**Crystals that contain zirconium compared by Young's modulus, formation energy, minimum optical phonon frequency and longitudinal speed of sound**

Tabulated are calculated Young's modulus, formation energy, minimum optical phonon frequency and longitudinal speed of sound (PET-OMat-S, UPET) for 9 crystals that contain zirconium.

```
crystal,Young's modulus (GPa),formation energy (eV/atom),min. optical phonon at Γ (cm⁻¹),longitudinal speed of sound (km/s)
Zr2TaCo3 (Cm),79.30,-0.149,43,4.4
ZrHfC (Pmn2_1),235.48,-0.646,51,5.6
Zr2TiMoN2 (Amm2),245.44,-1.086,72,6.9
ZrNb4N5 (C2/m),280.42,-1.117,91,7.2
Zr2HfMoN4 (C2/m),302.07,-1.448,-45,6.7
Zr2HfN3 (I4/mmm),331.06,-1.818,134,6.7
Zr2HfCN2 (P3m1),360.75,-1.567,112,6.9
Zr3CN2 (C2/m),371.71,-1.558,151,7.9
Zr5C2N3 (C2/m),375.26,-1.505,174,7.9
```

Zr5C2N3 has the highest Young's modulus (375.26 GPa), Zr2TaCo3 the lowest (79.30 GPa). A higher Young's modulus tends to go with a lower formation energy.

Zr5C2N3 and Zr2HfN3 run against this trend. The Young's modulus of Zr5C2N3 is higher (375.26 GPa against 331.06 GPa), but its formation energy is higher (−1.505 eV/atom against −1.818 eV/atom). Crystals that contain carbon (4 in total) average 335.80 GPa in Young's modulus, the others 247.66 GPa.

Imaginary phonon frequencies appear in the table with a negative sign. Their presence indicates that this form of the structure is not stable.